In the table below are the mean nearest-neighbour distance and density of 12 crystals of space group P4/mmm. These values were not taken from elsewhere but calculated by us with PBE in Quantum ESPRESSO. The column for mean atomic mass is derived from the formulas alone and required no calculation.

```json
[
  {"crystal": "La2SbP", "mean nearest-neighbour distance (Å)": 3.157, "mean atomic mass (u)": 107.6, "density (g/cm³)": 5.669},
  {"crystal": "Rh6SiGe", "mean nearest-neighbour distance (Å)": 2.673, "mean atomic mass (u)": 89.8, "density (g/cm³)": 10.706},
  {"crystal": "Zn4Bi2S", "mean nearest-neighbour distance (Å)": 2.795, "mean atomic mass (u)": 101.6, "density (g/cm³)": 6.587},
  {"crystal": "AgSbSe2", "mean nearest-neighbour distance (Å)": 2.825, "mean atomic mass (u)": 96.9, "density (g/cm³)": 6.699},
  {"crystal": "NiRuSi2", "mean nearest-neighbour distance (Å)": 2.480, "mean atomic mass (u)": 54.0, "density (g/cm³)": 7.454},
  {"crystal": "CoMo3", "mean nearest-neighbour distance (Å)": 2.670, "mean atomic mass (u)": 86.7, "density (g/cm³)": 9.840},
  {"crystal": "Ti2AlCu", "mean nearest-neighbour distance (Å)": 2.732, "mean atomic mass (u)": 46.6, "density (g/cm³)": 5.077},
  {"crystal": "HfTiPb2O6", "mean nearest-neighbour distance (Å)": 2.158, "mean atomic mass (u)": 73.7, "density (g/cm³)": 9.101},
  {"crystal": "TaIn6Mo", "mean nearest-neighbour distance (Å)": 2.990, "mean atomic mass (u)": 120.7, "density (g/cm³)": 9.553},
  {"crystal": "BaCaCd2O4", "mean nearest-neighbour distance (Å)": 2.343, "mean atomic mass (u)": 58.3, "density (g/cm³)": 5.824},
  {"crystal": "Sr6SnPbO2", "mean nearest-neighbour distance (Å)": 2.806, "mean atomic mass (u)": 88.4, "density (g/cm³)": 5.266},
  {"crystal": "Sr2TeSe", "mean nearest-neighbour distance (Å)": 3.262, "mean atomic mass (u)": 95.5, "density (g/cm³)": 4.566}
]
```

As the mean atomic mass becomes higher, the mean nearest-neighbour distance generally becomes larger as well, though a few crystals may depart from this pattern. This tendency does not hold everywhere. HfTiPb2O6 has a higher mean atomic mass than Ti2AlCu (73.7 u against 46.6 u), yet its mean nearest-neighbour distance of 2.158 Å is smaller than the 2.732 Å of Ti2AlCu. A further exception appears in the comparison of Zn4Bi2S with Sr2TeSe, where the higher mean atomic mass belongs to Zn4Bi2S (101.6 u as opposed to 95.5 u) even though the mean nearest-neighbour distance of Zn4Bi2S, 2.795 Å, is smaller than that of Sr2TeSe, 3.262 Å. Volumes calculated with PBE tend to be a little larger than measured ones, which makes the resulting densities slightly too low. Calculations of this kind do not show whether all of these crystals can actually be made, and some of them exist only on paper.